The Fermi velocity, lattice parameter a and density of states near the Fermi level given here for 8 crystals of the CsCl type were obtained by calculation, using PW91 as implemented in GPAW.

```
crystal  mean Fermi velocity (×10⁵ m/s)  a (Å)  DOS within 0.2 eV of the Fermi level (states/eV per atom)
FeCo                               3.87   2.85                                                        0.7
CoGe                               3.64   2.93                                                        0.7
ZnCu                              12.86   2.96                                                        0.3
CoPt                               2.52   3.02                                                        1.6
HfCu                               2.49   3.24                                                        1.5
YZn                                2.98   3.57                                                        1.1
InTe                               7.12   3.87                                                        0.7
SrHg                               6.02   4.01                                                        0.7
```

Looking at the density of states near the Fermi level and the Fermi velocity side by side, one tends to fall as the other rises. CoPt and HfCu go against this tendency. The density of states near the Fermi level of CoPt (1.6 states/eV per atom) is higher than that of HfCu (1.5 states/eV per atom), yet its Fermi velocity (2.52 ×10⁵ m/s) is higher than the Fermi velocity of HfCu (2.49 ×10⁵ m/s).